**Computed defect formation energy and density of states near the Fermi level of point defects in crystals that contain nickel**

Below are the defect formation energy and density of states near the Fermi level of 8 point defects in crystals that contain nickel, all calculated with PBE using the unnamed plane-wave code.

| crystal | crystal structure | defect | defect formation energy (eV) | DOS within 0.4 eV of the Fermi level (states/eV per atom) |
|---|---|---|---|---|
| Ni3IrSi2Ge2 | I4mm | Ni-on-Ir antisite, cell of 32 atoms | 0.17 | 0.234 |
| CoNiSi4 | R-3m | Si vacancy (next to 1 Co and 3 Ni), cell of 35 atoms | 1.81 | 0.297 |
| NiPdSi2 | Pmn2_1 | Ni vacancy, cell of 31 atoms | 1.90 | 0.303 |
| Ni3PtSi4 | Pmc2_1 | Ni vacancy (site 1 of 3), cell of 31 atoms | 2.00 | 0.300 |
| La2ZnNiSb4 | P-4m2 | Sb-on-Ni antisite, cell of 32 atoms | 2.24 | 0.403 |
| Al4Ni3 | C2/m | Ni-on-Al antisite (site 2 of 2), cell of 35 atoms | 2.42 | 0.558 |
| In3Ni2 | P-3m1 | B interstitial, cell of 31 atoms | 2.47 | 0.326 |
| NiPdSi | P-62m | Si vacancy (next to 6 Ni and 3 Pd), cell of 26 atoms | 3.32 | 0.467 |

Where the defect formation energy is higher, the density of states near the Fermi level is mostly higher too. The tendency does not hold for the Ni vacancy in Ni3PtSi4 and the Ni vacancy in NiPdSi2. With 2.00 eV against 1.90 eV, the Ni vacancy in Ni3PtSi4 has the higher defect formation energy, but its density of states near the Fermi level, 0.300 states/eV per atom, is lower than that of the Ni vacancy in NiPdSi2, 0.303 states/eV per atom. The defect formation energy is highest for the Si vacancy in NiPdSi (3.32 eV) and lowest for the Ni-on-Ir antisite in Ni3IrSi2Ge2 (0.17 eV). The defects are neutral, and their energies are for atoms exchanged with the pure elements.